For 8 crystals of space group Cmcm that contain sulfur, the band gap and volume per atom were calculated with PBE in the unnamed code. The results are given in the following table.

```
crystal	band gap (eV)	volume per atom (Å³)
Cu2S	0.00	16.9
CoSO4	0.51	11.6
Zn3Se2S	0.49	27.7
Au2S	0.51	26.3
TaAgS3	0.00	18.9
Ni3Se2S	0.00	17.4
Na2SO4	4.94	13.1
Ag2S	0.87	22.6
```

Going down the group for the one changing element, the band gap varies without a consistent direction: Cu2S 0.00 eV, Ag2S 0.87 eV, Au2S 0.51 eV. From these data, no systematic connection between band gap and volume per atom can be identified.